**Calculated density of states near the Fermi level and Fermi velocity of crystals of two elements**

In the table, 12 crystals of two elements are listed together with their density of states near the Fermi level and Fermi velocity, obtained from PBEsol+SOC calculations performed in Elk. All structures were relaxed beforehand with PBE, and these geometries were kept for the present calculations.

| crystal | DOS within 0.2 eV of the Fermi level (states/eV per atom) | mean Fermi velocity (×10⁵ m/s) |
|---|---|---|
| TiRh (CsCl type) | 1.405 | 3.4 |
| TiW (Cmmm) | 1.383 | 3.9 |
| FeRh (CsCl type) | 1.023 | 2.9 |
| TiAl (P4/mmm) | 0.913 | 3.7 |
| HfAl (P4/mmm) | 0.757 | 5.0 |
| TiGe (P4/nmm) | 0.644 | 4.3 |
| TiAg (P4/nmm) | 0.610 | 3.7 |
| WMo (Cmmm) | 0.531 | 7.5 |
| W2Mo (Fmmm) | 0.511 | 7.0 |
| GaAs (NiAs type) | 0.449 | 7.8 |
| TiN (rock salt) | 0.420 | 7.1 |
| GePb (zinc blende) | 0.175 | 8.0 |

Of the crystals listed, TiRh has the highest density of states near the Fermi level, 1.405 states/eV per atom, and GePb has the lowest density of states near the Fermi level, 0.175 states/eV per atom. The Fermi velocities roughly run against the densities of states near the Fermi level, with the lower Fermi velocities found mostly among the crystals of higher density of states near the Fermi level. Compare HfAl and TiAg: the density of states near the Fermi level is higher for HfAl (0.757 states/eV per atom against 0.610 states/eV per atom), whereas the Fermi velocity of HfAl is higher (5.0 ×10⁵ m/s against 3.7 ×10⁵ m/s). This does not follow the tendency.